This memo covers 7 crystals of three elements. For each one the table gives the mean nearest-neighbour distance and formation energy, calculated with PET-OMat-S in UPET 0.3.1.

\begin{tabular}{lrrr}
\hline
crystal & structure & mean nearest-neighbour distance (Å) & formation energy (eV/atom) \\
\hline
Pb2TeSe & C2/m & 3.1650 & -0.478 \\
CaMg4Sc & P-6m2 & 3.1172 & -0.020 \\
Fe3Ni5Pt2 & C2/m & 2.4680 & -0.088 \\
Al5W2N7 & P-6m2 & 2.0946 & -0.600 \\
Co2TeC & Pmn2\_1 & 2.0614 & 0.251 \\
V6PN2 & P-31c & 2.0438 & -0.703 \\
Li4RhH4 & I4/m & 1.8192 & -0.444 \\
\hline
\end{tabular}

Of all entries, Pb2TeSe shows the largest mean nearest-neighbour distance (3.1650 Å), while Li4RhH4 shows the smallest mean nearest-neighbour distance (1.8192 Å). Knowing the formation energy of a crystal in this set tells me little about its mean nearest-neighbour distance.